This table gives the effective hole mass and effective electron mass of 7 crystals with the wurtzite structure, as obtained from LDA calculations carried out in GPAW. All structures were taken from an earlier relaxation with PBEsol. The mean atomic mass is given for reference. It depends only on the formula and was not computed.

```
crystal  hole mass (mₑ)  mean atomic mass (u)  electron mass (mₑ)
MgSe                0.5                 51.64               0.182
GaN                 0.4                 41.87               0.180
BP                  0.4                 20.89               0.330
CdS                 0.3                 72.23               0.106
ZnSe                0.2                 72.18               0.088
CdTe                0.1                120.00               0.050
CdSe                0.1                 95.69               0.043
```

The 3 crystals that contain cadmium have a mean effective hole mass of 0.2 mₑ, compared with 0.4 mₑ for the remaining crystals. Looking down the table, one sees that the effective hole mass mostly follows the effective electron mass: crystals with a larger effective electron mass usually have a larger effective hole mass. BP is an exception to this trend: its effective electron mass is larger than that of MgSe (0.330 mₑ against 0.182 mₑ), yet its effective hole mass is smaller (0.4 mₑ against 0.5 mₑ).